We now look at 8 tin-doped crystals that contain aluminium. Their density of states near the Fermi level and substitution energy, as given below, come from PBE calculations carried out in GPAW 26.7.0.

| crystal | crystal structure | defect | DOS within 0.4 eV of the Fermi level (states/eV per atom) | substitution energy (eV) |
|---|---|---|---|---|
| Al2AsP | P-3m1 | Sn-doped, cell of 48 atoms | 0.205 | 1.35 |
| TiAlGa | I-4m2 | Sn-doped, cell of 24 atoms | 0.479 | 1.05 |
| AlCu | R-3m | Sn-doped, cell of 32 atoms | 0.329 | 0.97 |
| Al2Ir | P4/mmm | Sn-doped, cell of 24 atoms | 0.340 | 0.85 |
| ZrAl3 | I4/mmm | Sn-doped, cell of 32 atoms | 0.282 | 0.76 |
| Al8Cu2PtIr | C222 | Sn-doped, cell of 36 atoms | 0.397 | 0.65 |
| Al3Ga2 | C2/m | Sn-doped, cell of 40 atoms | 0.381 | 0.52 |
| NaAlGe | P4/nmm | Sn-doped, cell of 24 atoms | 0.174 | 0.29 |

Sn-doped TiAlGa has the highest density of states near the Fermi level of the table, 0.479 states/eV per atom. At the other end is Sn-doped NaAlGe, with 0.174 states/eV per atom. In this table, the density of states near the Fermi level and the substitution energy show no clear relation to each other.

For these energies, the defects are neutral and the pure elements serve as the source and sink of atoms.